# Computed ionisation energy, electron affinity and band gap for films with (100) faces

Values for ionisation energy, electron affinity and band gap of 8 films with (100) faces come from PBE calculations run in CP2K. All structures had been relaxed with PBEsol before these runs.

```
crystal         crystal structure    film  ionisation energy (eV)  electron affinity (eV)  band gap (eV)
RbAuO2(100)                  Cmcm   7.1 Å                   3.652                   2.866            0.8
GaAl3N4(100)               Pmn2_1   7.8 Å                   5.726                   3.235            2.5
CdPb3Te4(100)                C2/m  21.9 Å                   4.131                   3.540            0.6
HfTiO4(100)                  C2/m   5.0 Å                   5.891                   3.567            2.3
Ga3In2As5(100)                 C2   9.2 Å                   4.622                   3.920            0.7
SiO2(100)                  rutile   8.4 Å                   9.014                   4.314            4.7
BiVO4(100)                 P4/nbm   5.6 Å                   7.616                   5.180            2.4
TiO2(100)                    Pbcn   6.8 Å                   7.782                   5.247            2.5
```

SiO2(100) has the largest band gap (4.7 eV), CdPb3Te4(100) the smallest (0.6 eV). The band gap and the ionisation energy tend to move together: larger band gap, higher ionisation energy. GaAl3N4(100) and BiVO4(100) go against this: GaAl3N4(100) has the larger band gap (2.5 eV vs 2.4 eV), yet its ionisation energy is lower (5.726 eV vs 7.616 eV). The 5 crystals that contain oxygen have a mean band gap of 2.5 eV, the others 1.3 eV.